# The density of states near the Fermi level and mean nearest-neighbour distance of single layers

Each of the 12 single layers below appears with its density of states near the Fermi level and mean nearest-neighbour distance. The values come from calculations with LDA in CP2K.

| crystal | DOS within 0.2 eV of the Fermi level (states/eV per atom) | mean nearest-neighbour distance (Å) |
|---|---|---|
| LaYTe6 | 0.3 | 3.117 |
| AlGa2Sb3Te9 | 0.2 | 2.836 |
| ZrTiSn2Te8 | 0.4 | 2.797 |
| AlSb | 0.4 | 2.761 |
| YInCl2 | 1.0 | 2.696 |
| NaGaSe2 | 1.2 | 2.633 |
| CuTe | 0.3 | 2.570 |
| SiSnTe2S2 | 0.3 | 2.482 |
| TiSeS | 0.3 | 2.420 |
| Ti2Te2C | 1.1 | 2.345 |
| CoO2 | 0.7 | 1.839 |
| Si2SnC3 | 0.2 | 1.806 |

Si2SnC3 has the smallest mean nearest-neighbour distance of the set and LaYTe6 the largest, with 1.806 Å and 3.117 Å. Knowing the density of states near the Fermi level of a crystal here tells little about its mean nearest-neighbour distance.